The values of minimum direct gaps shown here for 9 crystals that contain germanium were obtained from calculations with SCAN, run in VASP. All crystals were first relaxed with PBEsol, and the calculations were then performed on the relaxed structures. The mean atomic mass depends only on the formula of a crystal and is therefore not part of the calculated results.

```
crystal           minimum direct gap (eV)  mean atomic mass (u)
Y2Ge2Te5 (P-3m1)                     0.93                   107
Si4Ge (R-3m)                         1.63                    37
Si3GeO8 (C2)                         5.41                    24
TiGeC2 (P6_3mc)                      1.62                    36
HfGe3O8 (P2)                         3.24                    44
SiGe4 (Imma)                         0.45                    64
ZnGeN2 (Pna2_1)                      2.23                    42
TiGeO4 (P2_1/c)                      1.96                    31
Fe4Si3Ge (R3)                        0.40                    48
```

There is a general tendency for a higher mean atomic mass to go with a smaller minimum direct gap. A departure from this pattern is seen for HfGe3O8 and TiGeC2. Their mean atomic masses are 44 u and 36 u, so HfGe3O8 has the higher mean atomic mass, but the minimum direct gaps are 3.24 eV and 1.62 eV, so the minimum direct gap of HfGe3O8 is larger. Among the 3 crystals that contain oxygen, the minimum direct gap averages 3.54 eV. For the remaining crystals, the average is 1.21 eV.